## Crystals of space group Pm-3m: Drude plasma energy, Young's modulus, longitudinal speed of sound and elastic constant C12

Calculations with r2SCAN in the unnamed plane-wave code give the Drude plasma energy, Young's modulus, longitudinal speed of sound and elastic constant C12 of the 6 crystals of space group Pm-3m shown in the table.

| crystal | Drude plasma energy (eV) | Young's modulus (GPa) | longitudinal speed of sound (km/s) | C12 (GPa) |
|---|---|---|---|---|
| Y3ZnN | 1.73 | 156.7 | 5.722 | 40 |
| Y3MgN | 1.75 | 125.2 | 5.737 | 48 |
| Sc3AgN | 2.26 | 69.9 | 5.436 | 108 |
| Y3CuN | 2.88 | 94.2 | 5.008 | 66 |
| La3InN | 3.05 | 111.5 | 4.410 | 37 |
| Ti3AlC | 3.15 | 264.8 | 8.549 | 75 |

The Drude plasma energy ranges from 1.73 eV for Y3ZnN to 3.15 eV for Ti3AlC. Elastic constant C12 and Drude plasma energy are not clearly related in these crystals. Averaged over the 3 crystals that contain yttrium, the Drude plasma energy is 2.12 eV, compared with 2.82 eV for the rest.